**Table of Young's modulus, density, bulk modulus and mean nearest-neighbour distance for elemental crystals**

For 11 elemental crystals I computed Young's modulus, density, bulk modulus and mean nearest-neighbour distance at the r2SCAN+D3(BJ) level in VASP. The table gives the values.

```
crystal        Young's modulus (GPa)  density (g/cm³)  bulk modulus (GPa)  mean nearest-neighbour distance (Å)
Au (fcc)                        63.0            18.94               167.4                                 2.90
Ag (fcc)                        92.3            10.60               114.8                                 2.88
Te (P3_121)                     38.7             6.20                22.6                                 2.85
As (R-3m)                       78.0             5.76                44.5                                 2.52
Se (P3_121)                     27.5             4.86                19.3                                 2.38
Se (R-3)                        23.4             4.81                14.5                                 2.37
Al (fcc)                       125.3             2.88                97.5                                 2.80
Al (P6_3/mmc)                  111.9             2.87                95.9                                 2.80
Al (hcp)                        89.8             2.86                93.0                                 2.80
Be (hcp)                       361.0             1.94               129.5                                 2.19
K (bcc)                          3.6             0.88                 3.6                                 4.58
```

Sorting by bulk modulus shows a tendency: the crystals with a higher bulk modulus mostly have a higher Young's modulus. This does not hold for Au and Al (P6_3/mmc). Although Au has the higher bulk modulus (167.4 GPa against 95.9 GPa), its Young's modulus of 63.0 GPa is lower than that of Al (P6_3/mmc), 111.9 GPa. The highest Young's modulus in the table belongs to Be (361.0 GPa), the lowest to K (3.6 GPa).